The table lists 11 crystals of space group Pmmm that contain rhodium together with their density and mean nearest-neighbour distance, calculated with PBE in VASP 6.6.1. Mean atomic masses are included for reference. They are fixed by the formula and are not calculated quantities.

| crystal | density (g/cm³) | mean atomic mass (u) | mean nearest-neighbour distance (Å) |
|---|---|---|---|
| Ti4Al7Rh | 4.263 | 40 | 2.7556 |
| Al7Co4Rh | 4.887 | 44 | 2.4262 |
| Al4CoNi2Rh | 6.487 | 48 | 2.5051 |
| PtRhO4 | 9.139 | 60 | 1.9861 |
| Al3RhRu2 | 7.905 | 64 | 2.5935 |
| Pt2RhIrO8 | 10.187 | 68 | 1.9864 |
| FeNiPdRh | 10.138 | 81 | 2.6183 |
| PdRh | 11.861 | 105 | 2.6945 |
| CaZrIn10Rh2 | 7.655 | 106 | 2.8861 |
| TaCoRhRu | 13.246 | 111 | 2.6849 |
| RhIr | 17.171 | 148 | 2.7165 |

Crystals with a higher density tend to have a higher mean atomic mass as well. Of Pt2RhIrO8 and CaZrIn10Rh2, it is Pt2RhIrO8 that has the higher density (10.187 g/cm³, against 7.655 g/cm³ for CaZrIn10Rh2). Its mean atomic mass, however, is lower: 68 u against 106 u. Comparing CaZrIn10Rh2 with Pt2RhIrO8, the heavier atoms of CaZrIn10Rh2 would raise its density, but its volume per atom of 23.013 Å³, compared with 11.047 Å³, lowers it by more. The lower density of CaZrIn10Rh2 results from this alone. The mean density is 5.886 g/cm³ over the 4 crystals that contain aluminium and 11.342 g/cm³ over the remaining ones.

The calculations do not show which of these crystals can actually be prepared. Some have been described only theoretically.